Listed: volume per atom and minimum direct gap of 10 crystals that contain gallium. All values were calculated with MS2 in VASP 6.6.1.

```
crystal     structure  volume per atom (Å³)  minimum direct gap (eV)
GaAl3N4         P-43m                 10.57                     3.73
GaN         rock salt                  9.30                     2.99
Y2GaInO6        P-6m2                 13.27                     2.90
YGaN2             R3m                 14.69                     1.33
AlGaSbAs   I2_12_12_1                 25.63                     1.15
GaBAs2          P-4m2                 17.77                     1.02
AlGaSbAs         P3m1                 25.59                     0.69
AlGaSbAs         Pmm2                 25.75                     0.67
Ga2SbP          P-4m2                 24.05                     0.41
GaSb      zinc blende                 28.49                     0.37
```

Of all entries, the minimum direct gap is largest for GaAl3N4, at 3.73 eV, and smallest for GaSb, at 0.37 eV. A larger minimum direct gap tends to go with a smaller volume per atom, though not in every case. AlGaSbAs (I2_12_12_1) and Ga2SbP run against this. AlGaSbAs (I2_12_12_1) has the larger minimum direct gap (1.15 eV against 0.41 eV), but its volume per atom, 25.63 Å³, is larger than the 24.05 Å³ of Ga2SbP. Mean minimum direct gap: 0.66 eV for the 5 crystals that contain antimony, 2.39 eV for all others.